For 12 point defects in crystals that contain oxygen, the following table gives the change in volume per atom and maximum gap near the Fermi level as calculated with PBEsol in the unnamed code.

| crystal | crystal structure | defect | change in volume (%) | max. gap near the Fermi level (eV) |
|---|---|---|---|---|
| WPb2O5 | C2/m | Ta-doped, cell of 32 atoms | -3.2 | 2.806 |
| SnO2 | P4_2/mnm | Ti-doped, cell of 24 atoms | -1.8 | 1.510 |
| HfO2 | Pca2_1 | 12.5% H | -0.7 | 2.997 |
| LaAlO3 | R-3c | Eu-doped, cell of 40 atoms | -0.5 | 3.720 |
| In2O3 | Ia-3 | Sn-doped, cell of 40 atoms | 0.6 | 0.913 |
| Sc3Zn2InO8 | Cm | Zr-doped, cell of 28 atoms | 1.3 | 2.239 |
| MgZnGeSnO6 | R3 | In-doped, cell of 40 atoms | 2.9 | 2.060 |
| Mg3Zn2O5 | R-3m | Bi-doped, cell of 70 atoms | 3.1 | 2.127 |
| BaAl2O4 | P6_322 | S-doped, cell of 42 atoms | 4.4 | 3.817 |
| ZnAl2O4 | spinel | S-doped, cell of 28 atoms | 4.5 | 2.849 |
| SrTiO3 | cubic perovskite | Y-doped, cell of 40 atoms | 4.6 | 1.875 |
| Ca2SiO4 | I4/mmm | 2.78% Se | 4.6 | 3.660 |

With 2.806 eV and 2.849 eV, the maximum gap near the Fermi level of Ta-doped WPb2O5 and S-doped ZnAl2O4 is almost equal, while the change in volume per atom is -3.2 % for Ta-doped WPb2O5 and 4.5 % for S-doped ZnAl2O4. The table shows no clear relation between the maximum gap near the Fermi level and the change in volume per atom.